For 17 oxygen vacancies, the table gives outward shift of the neighbours, defect formation energy and gap between filled and empty levels. The values come from PBE calculations run in the unnamed plane-wave code.

\begin{tabular}{lrrrrr}
\hline
crystal & crystal structure & defect & mean outward shift of neighbours (Å) & defect formation energy (eV) & gap between filled and empty levels (eV) \\
\hline
LuScSi2O7 & C2 & O vacancy (site 3 of 4), cell of 32 atoms & -0.30 & 5.348 & 3.73 \\
Sr3As2O8 & R-3m & O vacancy (3-fold site), cell of 51 atoms & -0.13 & 2.681 & 3.14 \\
Al3GaO6 & Cm & O vacancy (site 2 of 6), cell of 39 atoms & -0.06 & 6.099 & 2.75 \\
Sc3GaO6 & R-3 & O vacancy, cell of 39 atoms & -0.08 & 5.318 & 2.72 \\
TiSi2O6 & C2 & O vacancy (site 3 of 3), cell of 35 atoms & -0.28 & 5.466 & 2.65 \\
LaYAl2O6 & Imm2 & O vacancy (site 2 of 3), cell of 59 atoms & 0.01 & 6.171 & 1.66 \\
ScAgO2 & P6\_3/mmc & O vacancy, cell of 31 atoms & -0.10 & 4.448 & 1.43 \\
MgZn3O4 & Pm-3m & O vacancy (next to 6 Zn), cell of 31 atoms & -0.07 & 3.846 & 1.42 \\
InCuO2 & R-3m & O vacancy, cell of 27 atoms & -0.40 & 3.554 & 1.11 \\
ZrTiPb2O6 & Pmm2 & O vacancy (next to 2 Zr), cell of 29 atoms & 0.03 & 5.098 & 0.87 \\
Sc2TaNbO8 & P2 & O vacancy (site 3 of 4), cell of 23 atoms & 0.02 & 6.541 & 0.68 \\
MgZn4O5 & R3m & O vacancy (site 2 of 5), cell of 29 atoms & -0.06 & 5.245 & 0.60 \\
ZnHgO2 & P3m1 & O vacancy (1-fold site), cell of 35 atoms & 0.35 & 0.228 & 0.45 \\
Ba2LaTaO6 & R-3 & O vacancy, cell of 29 atoms & 0.03 & 6.280 & 0.30 \\
Rh2O3 & R-3c & O vacancy, cell of 39 atoms & -0.08 & 1.542 & 0.20 \\
Mn5O8 & C2/m & O vacancy (site 2 of 3), cell of 25 atoms & 0.06 & 0.864 & 0.00 \\
Ba3Zr2O7 & I4/mmm & O vacancy (site 2 of 3), cell of 23 atoms & 0.06 & 6.260 & 0.00 \\
\hline
\end{tabular}

On the whole, outward shift of the neighbours runs against gap between filled and empty levels: where the gap between filled and empty levels is larger, the outward shift of the neighbours tends to be smaller. Compare the O vacancy in Al3GaO6 with the O vacancy in InCuO2. The O vacancy in Al3GaO6 has the larger gap between filled and empty levels, 2.75 eV against 1.11 eV, and still its outward shift of the neighbours of -0.06 Å is larger than the -0.40 Å of the O vacancy in InCuO2.